**Crystals of space group P3m1: formation energy and effective hole mass**

I ran PBEsol calculations in VASP for 14 crystals of space group P3m1. The table gives the resulting formation energy and effective hole mass for each of them.

<table>
<tr><th>crystal</th><th>formation energy (eV/atom)</th><th>hole mass (mₑ)</th></tr>
<tr><td>Al2GaSb3</td><td>-0.11</td><td>0.10</td></tr>
<tr><td>Al2Ga4As5P</td><td>-0.35</td><td>0.16</td></tr>
<tr><td>Be2Cd2TeSe3</td><td>-0.50</td><td>0.31</td></tr>
<tr><td>Al4In2AsP5</td><td>-0.40</td><td>0.33</td></tr>
<tr><td>BeCd3Se2S2</td><td>-0.60</td><td>0.33</td></tr>
<tr><td>MgZn7Se2S6</td><td>-0.84</td><td>0.39</td></tr>
<tr><td>Sc3In2BN6</td><td>-0.71</td><td>0.46</td></tr>
<tr><td>Al5In3N8</td><td>-0.85</td><td>0.60</td></tr>
<tr><td>CaZnCdO3</td><td>-1.74</td><td>0.61</td></tr>
<tr><td>YScAl2In2N6</td><td>-0.93</td><td>0.69</td></tr>
<tr><td>Y3ScO6</td><td>-3.60</td><td>0.95</td></tr>
<tr><td>YScIn2N4</td><td>-0.87</td><td>1.12</td></tr>
<tr><td>LuYAl2O6</td><td>-3.17</td><td>1.25</td></tr>
<tr><td>Y2AsN</td><td>-1.13</td><td>1.30</td></tr>
</table>

Crystals with a larger effective hole mass mostly have a lower formation energy. There are exceptions, such as YScIn2N4 and CaZnCdO3: YScIn2N4 has the larger effective hole mass (1.12 mₑ against 0.61 mₑ), yet its formation energy is higher (-0.87 eV/atom against -1.74 eV/atom). The largest effective hole mass in the table belongs to Y2AsN (1.30 mₑ), the smallest to Al2GaSb3 (0.10 mₑ).